Calculated density of states near the Fermi level, mean nearest-neighbour distance and formation energy of crystals of three elements

For 9 crystals of three elements, we worked out the density of states near the Fermi level, mean nearest-neighbour distance and formation energy. The method was PBEsol, and the program was SIESTA 5.4.2. The table shows the values.

<table>
<tr><th>crystal</th><th>structure</th><th>DOS within 0.2 eV of the Fermi level (states/eV per atom)</th><th>mean nearest-neighbour distance (Å)</th><th>formation energy (eV/atom)</th></tr>
<tr><td>Zr3NbN4</td><td>Pm-3m</td><td>0.389</td><td>2.26</td><td>-1.97</td></tr>
<tr><td>Al2NiCu</td><td>Heusler</td><td>0.229</td><td>2.52</td><td>-0.45</td></tr>
<tr><td>Pt2SiSn</td><td>Pmn2_1</td><td>0.284</td><td>2.54</td><td>-0.56</td></tr>
<tr><td>Co3NiSn4</td><td>R3</td><td>0.476</td><td>2.59</td><td>0.04</td></tr>
<tr><td>CsV2P2</td><td>I4/mmm</td><td>0.888</td><td>2.61</td><td>-0.57</td></tr>
<tr><td>Al2CuPt3</td><td>P4/mmm</td><td>0.293</td><td>2.61</td><td>-0.80</td></tr>
<tr><td>ZnAlIn</td><td>P4mm</td><td>0.355</td><td>2.69</td><td>0.16</td></tr>
<tr><td>RuWMo2</td><td>Heusler</td><td>1.260</td><td>2.70</td><td>0.19</td></tr>
<tr><td>Ag3Au3Bi2</td><td>Pmm2</td><td>0.339</td><td>2.90</td><td>0.18</td></tr>
</table>

There is a trend in the table. Crystals with a higher formation energy tend to have a larger mean nearest-neighbour distance. Compare Al2NiCu with Al2CuPt3. The formation energy is higher for Al2NiCu (-0.45 eV/atom) than for Al2CuPt3 (-0.80 eV/atom). But the mean nearest-neighbour distance of Al2NiCu (2.52 Å) is smaller than that of Al2CuPt3 (2.61 Å). The formation energy is highest for RuWMo2, at 0.19 eV/atom. It is lowest for Zr3NbN4, at -1.97 eV/atom.